**Calculated elastic constant C44 and lattice parameter a of crystals with the cubic perovskite structure**

This report covers 6 crystals with the cubic perovskite structure. For each of them I calculated the elastic constant C44 and lattice parameter a with r2SCAN+rVV10 in the unnamed code, and the table gives the values.

| crystal | C44 (GPa) | a (Å) |
|---|---|---|
| YAlO3 | 167.21 | 3.6733 |
| AlInO3 | 115.57 | 3.6568 |
| SrTiO3 | 123.78 | 3.8970 |
| PbTiO3 | 110.06 | 3.9240 |
| CaTiO3 | 107.34 | 3.8435 |
| BaTiO3 | 135.15 | 3.9825 |

BaTiO3 comes out with the largest lattice parameter a in the table, 3.9825 Å, while the smallest lattice parameter a, 3.6568 Å, belongs to AlInO3. Knowing the elastic constant C44 of a crystal here tells me little about its lattice parameter a. Down the group, the lattice parameter a goes up at every step: CaTiO3 3.8435 Å, SrTiO3 3.8970 Å, BaTiO3 3.9825 Å.